The table below lists the density of states near the Fermi level, elastic constant C44 and Poisson's ratio of 15 crystals that contain magnesium, all calculated with PBE in the unnamed plane-wave code.

| crystal | structure | DOS within 0.2 eV of the Fermi level (states/eV per atom) | C44 (GPa) | Poisson's ratio |
|---|---|---|---|---|
| MgPd3 | Cu3Au type | 1.003 | 62.17 | 0.36 |
| MgAg | CsCl type | 0.295 | 48.60 | 0.31 |
| CaMgHf2P4 | P4/mmm | 0.235 | 47.50 | 0.24 |
| Mg2ZnAg | Heusler | 0.285 | 47.00 | 0.32 |
| BaMg4Si3 | P4/mmm | 0.162 | 45.62 | 0.18 |
| CaMgZr2P4 | P4/mmm | 0.263 | 42.66 | 0.25 |
| LuMg3 | Cu3Au type | 0.788 | 39.20 | 0.33 |
| YMg | CsCl type | 1.283 | 37.54 | 0.29 |
| LaMg | CsCl type | 1.068 | 36.41 | 0.24 |
| Li2MgSn | P4/mmm | 0.268 | 35.95 | 0.24 |
| MgAuSn | half-Heusler | 0.349 | 30.91 | 0.32 |
| Li2MgSb | P4/mmm | 0.214 | 24.52 | 0.17 |
| Li2MgBi | P4/mmm | 0.253 | 21.41 | 0.18 |
| Mg3In | Cu3Au type | 0.410 | 19.05 | 0.30 |
| MgIn3 | P4/mmm | 0.468 | 10.05 | 0.37 |

There is a tendency here: where the density of states near the Fermi level is higher, the Poisson's ratio is mostly higher as well. One exception is LaMg compared with Mg2ZnAg. Although the density of states near the Fermi level of LaMg is higher, at 1.068 states/eV per atom against 0.285 states/eV per atom, its Poisson's ratio of 0.24 is lower than the 0.32 of Mg2ZnAg. YMg and MgIn3 also fail to follow the pattern. The values 1.283 states/eV per atom and 0.468 states/eV per atom give YMg the higher density of states near the Fermi level, but YMg reaches a Poisson's ratio of 0.29, which is lower than the 0.37 of MgIn3.